This brief covers 15 aluminium-doped crystals. For each, it gives substitution energy and density of states near the Fermi level. The values come from r2SCAN calculations run in the unnamed code.

```
crystal    crystal structure                      defect  substitution energy (eV)  DOS within 0.4 eV of the Fermi level (states/eV per atom)
Nb                       bcc  Al-doped, cell of 32 atoms                      -0.9                                                      1.279
Hf3Si2                P4/mbm  Al-doped, cell of 30 atoms                       1.2                                                      0.628
Mo5Si3                I4/mcm  Al-doped, cell of 48 atoms                       0.5                                                      0.596
HfCoNiSi2               C2/m  Al-doped, cell of 30 atoms                       1.0                                                      0.589
Mo3Sn                  Pm-3n  Al-doped, cell of 32 atoms                      -1.3                                                      0.540
ThCoSn                 P-62m  Al-doped, cell of 27 atoms                       0.0                                                      0.454
TaW2C                   R-3m  Al-doped, cell of 28 atoms                      -0.5                                                      0.453
Hf2Ge                 I4/mcm  Al-doped, cell of 24 atoms                       1.0                                                      0.447
BaCu2As2              I4/mmm  Al-doped, cell of 25 atoms                      -0.8                                                      0.441
SrGa2Au2                Cmme  Al-doped, cell of 30 atoms                      -0.2                                                      0.397
SrPt3P                P4/nmm  Al-doped, cell of 30 atoms                       0.1                                                      0.371
ThRhSi3                 I4mm  Al-doped, cell of 25 atoms                      -0.3                                                      0.340
NbSiAs                P4/nmm  Al-doped, cell of 24 atoms                       0.9                                                      0.247
TaW3Si8               I4/mmm  Al-doped, cell of 24 atoms                       0.2                                                      0.237
GeSn2C                    Cm  Al-doped, cell of 36 atoms                      -0.9                                                      0.081
```

For density of states near the Fermi level, Al-doped Nb leads with 1.279 states/eV per atom. Al-doped GeSn2C comes last with 0.081 states/eV per atom. No clear trend links the density of states near the Fermi level to the substitution energy here. Al-doped Hf2Ge and Al-doped BaCu2As2 match closely in density of states near the Fermi level (0.447 states/eV per atom, 0.441 states/eV per atom). They part clearly in substitution energy (1.0 eV, -0.8 eV). The defects are neutral. Their energies refer to atoms exchanged with the pure elements.